## Crystals of space group P6_3/mmc that contain carbon: elastic constant C11, lattice parameter a and elastic constant C13

For 6 crystals of space group P6_3/mmc that contain carbon, SevenNet-l3i5 calculations in SevenNet 0.13.0 yield the elastic constant C11, lattice parameter a and elastic constant C13 shown in the table.

| crystal | C11 (GPa) | a (Å) | C13 (GPa) |
|---|---|---|---|
| Nb2Al3C4 | 369 | 3.30 | 120 |
| Ta3Al3C5 | 341 | 3.28 | 135 |
| Ta2Al3C4 | 328 | 3.30 | 124 |
| Mo3SiC2 | 272 | 3.07 | 221 |
| V2SnC | 231 | 3.12 | 121 |
| SiGe3C2 | 194 | 3.14 | 77 |

Crystals with a higher elastic constant C11 mostly have a larger lattice parameter a as well. One exception is Mo3SiC2 compared with SiGe3C2. Its elastic constant C11 is higher (272 GPa against 194 GPa), while its lattice parameter a is smaller (3.07 Å against 3.14 Å). Averaged over the 3 crystals that contain aluminium, the lattice parameter a is 3.29 Å. The other crystals average 3.11 Å.